# Crystals of space group P4/mmm compared by formation energy and density of states near the Fermi level

Using PBE in GPAW, we computed the formation energy and density of states near the Fermi level of 13 crystals of space group P4/mmm. The table summarizes what came out. Do not count the mean atomic mass among the computed results. It is fixed by the formula.

| crystal | formation energy (eV/atom) | DOS within 0.2 eV of the Fermi level (states/eV per atom) | mean atomic mass (u) |
|---|---|---|---|
| WSeO6 | −0.967 | 0.52 | 44.9 |
| WSO6 | −0.873 | 0.52 | 39.0 |
| CdSnO2 | −0.877 | 0.13 | 65.8 |
| Cs2AlCuCl6 | −1.476 | 0.11 | 56.9 |
| Cs2LiGaI6 | −1.111 | 0.26 | 110.4 |
| Sr2ZrNbO6 | −3.034 | 0.22 | 45.5 |
| Al2CuAg | −0.081 | 0.35 | 56.3 |
| TiCu | −0.062 | 1.33 | 55.7 |
| Mn2ZnFeC | −0.023 | 0.75 | 48.6 |
| ZnPdW6 | 0.233 | 0.60 | 159.4 |
| Cd2CuAg | −0.011 | 0.27 | 99.1 |
| Mn3Zn2Ga | −0.004 | 0.66 | 60.9 |
| Fe6CoPt | −0.058 | 0.60 | 73.6 |

The highest density of states near the Fermi level in the table belongs to TiCu, and the lowest density of states near the Fermi level belongs to Cs2AlCuCl6. The table shows a positive tendency between formation energy and density of states near the Fermi level. A higher formation energy mostly comes with a higher density of states near the Fermi level.

ZnPdW6 and TiCu go against this tendency. The formation energy of ZnPdW6 (0.233 eV/atom) is higher than that of TiCu (−0.062 eV/atom), yet its density of states near the Fermi level (0.60 states/eV per atom) is lower than the density of states near the Fermi level of TiCu (1.33 states/eV per atom). Cd2CuAg and WSeO6 are a further exception. The formation energy is higher for Cd2CuAg (−0.011 eV/atom) than for WSeO6 (−0.967 eV/atom), but the density of states near the Fermi level does not follow, since 0.27 states/eV per atom for Cd2CuAg is lower than 0.52 states/eV per atom for WSeO6.